### A comparison of band gaps among crystals of space group P3m1 that contain phosphorus

The following table summarises calculated band gaps for 6 crystals of space group P3m1 that contain phosphorus, obtained with LDA (VWN) in FLEUR MaX-R8.1. The crystal structures were not relaxed with the method used for the properties but, in a preceding step, with PBE. The mean atomic mass given in the table is not a calculated result but follows directly from the chemical formula.

\begin{tabular}{lrr}
\hline
crystal & band gap (eV) & mean atomic mass (u) \\
\hline
In2AsP & 0.00 & 84 \\
Al2GaAsP2 & 1.14 & 43 \\
Al2AsP & 1.61 & 40 \\
ScInPN & 0.66 & 51 \\
Al3AsP2 & 1.44 & 36 \\
Ga2SbP & 0.00 & 73 \\
\hline
\end{tabular}

The 3 crystals that contain aluminium have a mean band gap of 1.40 eV, while the mean for the remaining crystals is 0.22 eV. On the whole, the mean atomic mass runs against the band gap, with crystals of larger band gap mostly showing a lower mean atomic mass. A counterexample is provided by Al2AsP, whose band gap of 1.61 eV is larger than the 1.44 eV of Al3AsP2, while its mean atomic mass of 40 u is higher than that of Al3AsP2, which is 36 u.